The following table gives the band gap and effective electron mass for 9 crystals that contain sodium. These values come from PBEsol calculations carried out in Quantum ESPRESSO. All structures used here were relaxed beforehand with PBE. No calculation enters the mean atomic mass, which is fixed by the chemical formula.

| crystal | band gap (eV) | mean atomic mass (u) | electron mass (mₑ) |
|---|---|---|---|
| K2NaAu3Sb2 (R-3m) | 0.9 | 117 | 0.3 |
| Na6IBrO2 (P4/mmm) | 1.9 | 38 | 0.3 |
| NaAlO2 (R-3m) | 4.7 | 20 | 0.4 |
| CsNaF2 (R-3m) | 5.3 | 48 | 0.4 |
| Na2PtH4 (I4/mmm) | 2.1 | 35 | 0.5 |
| NaCNO (R3m) | 4.4 | 16 | 0.7 |
| Na2LiC3N3O3 (Cm) | 4.5 | 15 | 0.7 |
| NaO (Immm) | 1.8 | 19 | 0.8 |
| NaLi2N3O6 (Imm2) | 2.1 | 15 | 4.1 |

Of the crystals in the table, CsNaF2 has the largest band gap (5.3 eV) and K2NaAu3Sb2 the smallest band gap (0.9 eV). No systematic trend connects the band gap with the mean atomic mass in the table.

Compared with measurement, band gaps from PBEsol are usually too small.